Calculations with r2SCAN+rVV10 in the unnamed code were carried out for 8 crystals of space group I4_1/amd. The table gives the resulting minimum direct gap and mean nearest-neighbour distance. The mean atomic mass is derived from the formula alone and does not come from the calculations.

| crystal | minimum direct gap (eV) | mean atomic mass (u) | mean nearest-neighbour distance (Å) |
|---|---|---|---|
| HfCdN2 | 2.13 | 79.7 | 2.210 |
| CaHfN2 | 0.46 | 61.6 | 2.217 |
| MgHfN2 | 1.15 | 57.7 | 2.193 |
| LuVO4 | 3.32 | 48.3 | 1.792 |
| HfSiO4 | 6.40 | 45.1 | 1.703 |
| YPO4 | 6.81 | 30.6 | 1.667 |
| TiO2 | 2.87 | 26.6 | 1.930 |
| CaCrO4 | 2.57 | 26.0 | 1.759 |

A larger mean nearest-neighbour distance generally goes together with a smaller minimum direct gap in this table. Comparing HfCdN2 with MgHfN2 gives a counterexample. The mean nearest-neighbour distance is larger for HfCdN2 (2.210 Å against 2.193 Å), while the minimum direct gap is larger (2.13 eV against 1.15 eV).